# Calculated Poisson's ratio, maximum zone-centre phonon frequency without LO shift and lattice parameter a of crystals of space group R3m that contain sulfur

We calculate Poisson's ratio, maximum zone-centre phonon frequency without LO shift and lattice parameter a for 10 crystals of space group R3m that contain sulfur with SevenNet-0+D3(BJ), using SevenNet 0.13.0, and list them below.

```
crystal      Poisson's ratio  max. phonon at Γ, no LO shift (cm⁻¹)  a (Å)
Ga4TeSeS2               0.27                                   294  3.741
Mg2Zn3Cd2S7             0.35                                   348  3.939
Sb2Te2S                 0.42                                   206  4.144
Al4TeSeS2               0.29                                   456  3.694
BiSbTe2S                0.39                                   214  4.191
Bi3SbS6                 0.33                                   262  4.007
Bi2Sb2Te3S3             0.38                                   226  4.134
Zn2Cd2SeS3              0.38                                   305  3.986
SbAsTe2S                0.42                                   201  4.020
InSbTe2S                0.42                                   207  4.083
```

- The highest maximum zone-centre phonon frequency without LO shift belongs to Al4TeSeS2 (456 cm⁻¹), the lowest to SbAsTe2S (201 cm⁻¹).
- A higher Poisson's ratio mostly comes with a lower maximum zone-centre phonon frequency without LO shift.
- Exceptions exist, among them Mg2Zn3Cd2S7 and Ga4TeSeS2. The Poisson's ratio of Mg2Zn3Cd2S7 is higher (0.35 versus 0.27), while its maximum zone-centre phonon frequency without LO shift is higher (348 cm⁻¹ versus 294 cm⁻¹).
- Splitting the table gives a mean maximum zone-centre phonon frequency without LO shift of 219 cm⁻¹ for the 6 crystals that contain antimony and 351 cm⁻¹ for the rest.